### Crystals that contain selenium, band gap, Young's modulus, elastic constant C11 and bulk modulus

The numbers in this table are calculated, not measured: band gap, Young's modulus, elastic constant C11 and bulk modulus for 6 crystals that contain selenium, from optB88-vdW runs in CP2K.

```
crystal,band gap (eV),Young's modulus (GPa),C11 (GPa),bulk modulus (GPa)
As2Te2Se (R-3m),0.44,54,95,35
HfSnSe4 (P-3m1),0.42,49,111,33
ZrSe2 (CdI2 type),0.35,55,111,34
WSnSe2S2 (P3m1),0.00,59,130,40
NbWSe2S2 (P3m1),0.00,75,181,53
RuSe2 (Pa-3),0.24,221,295,133
```

On the whole, crystals with a larger band gap have a lower elastic constant C11, though not every pair follows this. Not every pair follows it. For RuSe2 the band gap is 0.24 eV and for WSnSe2S2 it is 0.00 eV, but the elastic constant C11 of RuSe2 (295 GPa) is higher than that of WSnSe2S2 (130 GPa).